Calculations with MACE-MPA-0 in MACE provided the volume per atom, bulk modulus and formation energy of the 7 crystals of space group Imm2 listed here. Whether every crystal listed here can be synthesized is not established by these calculations. Some are known only as hypothetical structures.

| crystal | volume per atom (Å³) | bulk modulus (GPa) | formation energy (eV/atom) |
|---|---|---|---|
| V3Co2RuSi3 | 14.4 | 137.34 | -0.17 |
| YHfFe2Co2 | 14.9 | 125.09 | -0.21 |
| TiV2W3N6 | 9.5 | 357.55 | -0.72 |
| MgZn6O7 | 12.4 | 127.75 | -1.74 |
| Ge2N2O | 14.1 | 75.19 | -0.61 |
| CoPt | 13.6 | 238.79 | -0.07 |
| CuAuSn2 | 21.7 | 71.22 | -0.10 |

Of the crystals listed, TiV2W3N6 has the highest bulk modulus (357.55 GPa) and CuAuSn2 the lowest (71.22 GPa). Crystals with a larger volume per atom mostly have a lower bulk modulus. The tendency fails for V3Co2RuSi3 and MgZn6O7. Although V3Co2RuSi3 has the larger volume per atom, 14.4 Å³ against 12.4 Å³, its bulk modulus of 137.34 GPa is higher than the 127.75 GPa of MgZn6O7.